We calculated the mean nearest-neighbour distance and minimum optical phonon frequency of 13 crystals of space group Pm with PET-OMat-S in UPET, and the table summarizes the results. Unlike the other columns, the mean atomic mass follows from the chemical formula and needs no calculation.

```
crystal	mean nearest-neighbour distance (Å)	min. optical phonon at Γ (cm⁻¹)	mean atomic mass (u)
Ti2Mo2Si3Ge	2.573	82.87	55.56
Zr2HfNbSi4	2.575	126.84	70.77
Fe3Co2Ni6Pd	2.475	102.06	62.00
YScAl2N4	1.967	127.45	30.48
La2ScAlO6	2.002	80.79	44.58
Si3Sn3N8	1.827	78.93	39.46
Pt4RuMoSi6	2.441	44.07	95.49
CoPt3SiGe3	2.434	52.26	111.27
AlIn2PN2	2.131	49.14	52.60
Si7Ge3SnC5	2.027	46.20	37.08
Si5PbN8	1.771	74.25	32.83
ZnSn5Se5S	2.659	29.42	90.49
ZrTi2NiSi4	2.473	99.07	44.75
```

The mean nearest-neighbour distance ranges from 1.771 Å for Si5PbN8 to 2.659 Å for ZnSn5Se5S. Crystals with a larger mean nearest-neighbour distance mostly have a higher mean atomic mass as well, though this is a tendency and not a strict rule.

The trend does not hold for Ti2Mo2Si3Ge and CoPt3SiGe3. The mean nearest-neighbour distance is 2.573 Å for Ti2Mo2Si3Ge and 2.434 Å for CoPt3SiGe3, while the mean atomic mass is 55.56 u and 111.27 u respectively, so the mean atomic mass of Ti2Mo2Si3Ge is lower. Although the mean nearest-neighbour distance of Fe3Co2Ni6Pd (2.475 Å) is close to that of Pt4RuMoSi6 (2.441 Å), their mean atomic masses differ clearly, at 62.00 u and 95.49 u.